### Formation energy and volume per atom for a set of crystals of space group P6/mmm

Given: the formation energy and volume per atom of 9 crystals of space group P6/mmm, as calculated with PBEsol in Quantum ESPRESSO 7.5.

```
crystal   formation energy (eV/atom)  volume per atom (Å³)
BaRu2                           0.52                  24.9
BaSrAu10                       -0.43                  21.0
CaLi9Co2                        0.28                  17.2
CaHfPd10                       -0.27                  17.0
ZrP2                           -0.48                  15.9
TiGa2                          -0.34                  15.2
TiCo6Ge6                       -0.35                  12.4
VCo6Si6                        -0.56                  11.2
HfB2                           -1.08                   9.8
```

The volume per atom ranges from 9.8 Å³ for HfB2 to 24.9 Å³ for BaRu2. Crystals with a higher formation energy mostly have a larger volume per atom. Compare CaHfPd10 and BaSrAu10: CaHfPd10 has the higher formation energy (-0.27 eV/atom, -0.43 eV/atom), but the smaller volume per atom (17.0 Å³, 21.0 Å³).